For each of 15 point defects in crystals that contain molybdenum, the table records the distance to the site's neighbours and density of states near the Fermi level as calculated with LDA in Quantum ESPRESSO.

| crystal | crystal structure | defect | mean distance to neighbours (Å) | DOS within 0.4 eV of the Fermi level (states/eV per atom) |
|---|---|---|---|---|
| WMoB4 | R3m | S-doped, cell of 24 atoms | 2.0403 | 0.26 |
| TiMoN2 | P-6m2 | 11.1% Nb | 2.1665 | 0.30 |
| Nb3MoN4 | P-6m2 | 25% C | 2.1591 | 0.32 |
| Mo4Te5Se3 | Pm | 20% P | 2.3921 | 0.35 |
| MoN | P6_3/mmc | 25% W | 2.1144 | 0.38 |
| MoB2 | P6_3/mmc | 12.5% C | 1.6934 | 0.38 |
| TaWMo3P5 | P3m1 | B-doped, cell of 40 atoms | 2.3766 | 0.38 |
| MoP | WC type | As-doped, cell of 36 atoms | 2.4802 | 0.38 |
| Mo3Ge | Pm-3n | 16.7% W | 2.8362 | 0.49 |
| Mo | bcc | Hf-doped, cell of 32 atoms | 2.7444 | 0.58 |
| Nb2W2Mo | I4/mmm | 25% Hf | 2.7891 | 0.62 |
| TiMoTe4 | P-6m2 | 25% Sb, +1.5% biaxial strain in the (0001) plane | 2.7176 | 0.79 |
| TiAl3Mo3 | R3 | Zr-doped, cell of 35 atoms | 2.7981 | 0.79 |
| Ru5Mo | P-6m2 | 5% Co | 2.6232 | 0.92 |
| Cu2Ru3Mo | P-6m2 | 16.7% Au | 2.7388 | 0.94 |

- No crystal in the table exceeds the density of states near the Fermi level of Cu2Ru3Mo with 16.7% Au, which is 0.94 states/eV per atom, and none falls below that of S-doped WMoB4, which is 0.26 states/eV per atom.
- Crystals with a larger distance to the site's neighbours tend to have a higher density of states near the Fermi level as well, although the relation is not strict.
- The tendency does not hold for Mo3Ge with 16.7% W and Ru5Mo with 5% Co. With a distance to the site's neighbours of 2.8362 Å, Mo3Ge with 16.7% W exceeds Ru5Mo with 5% Co (2.6232 Å), while its density of states near the Fermi level of 0.49 states/eV per atom is lower than the 0.92 states/eV per atom of Ru5Mo with 5% Co.
- Close agreement in distance to the site's neighbours between Mo3Ge with 16.7% W and Zr-doped TiAl3Mo3 (2.8362 Å against 2.7981 Å) is not matched in density of states near the Fermi level, where the values are 0.49 states/eV per atom and 0.79 states/eV per atom.